Calculated gap between filled and empty levels and defect formation energy of point defects in crystals that contain oxygen

Using GPAW with PBEsol, we calculated the gap between filled and empty levels and defect formation energy of 12 point defects in crystals that contain oxygen. Here are the numbers.

| crystal | crystal structure | defect | gap between filled and empty levels (eV) | defect formation energy (eV) |
|---|---|---|---|---|
| ZrHfO4 | I4_1/a | Hf vacancy, cell of 23 atoms | 0.000 | 16.66 |
| Al3NO3 | R-3m | Al vacancy (next to 1 N and 3 O), cell of 27 atoms | 0.000 | 10.53 |
| ZnCr2O4 | spinel | O vacancy, cell of 27 atoms | 0.731 | 4.78 |
| LaNbO4 | I4_1/a | Ar interstitial, cell of 25 atoms | 3.327 | 4.69 |
| K2TaNbO6 | Fm-3m | K vacancy, cell of 39 atoms | 0.000 | 4.41 |
| Si2GeO6 | C2 | Ge-on-Si antisite, cell of 36 atoms | 4.471 | 3.46 |
| Bi2SeO2 | I4/mmm | Se interstitial, cell of 26 atoms | 0.645 | 2.28 |
| Ta2O5 | Cmmm | O vacancy (site 1 of 3), cell of 27 atoms | 0.539 | 1.92 |
| GeSn3O8 | Immm | Ge-on-Sn antisite (site 2 of 2), cell of 24 atoms | 0.493 | 0.54 |
| CuAuO | Cmme | Cu vacancy, cell of 23 atoms | 0.000 | 0.12 |
| La2LuYO6 | P3m1 | Lu-on-La antisite (site 1 of 2), cell of 30 atoms | 3.709 | -0.24 |
| Co3O4 | Fd-3m | Co vacancy (4-fold site), cell of 27 atoms | 0.000 | -1.24 |

Comparing the gap between filled and empty levels with the defect formation energy across the table shows no clear pattern.

The energies below are for neutral defects, with the pure elements as the reference for atoms added or removed.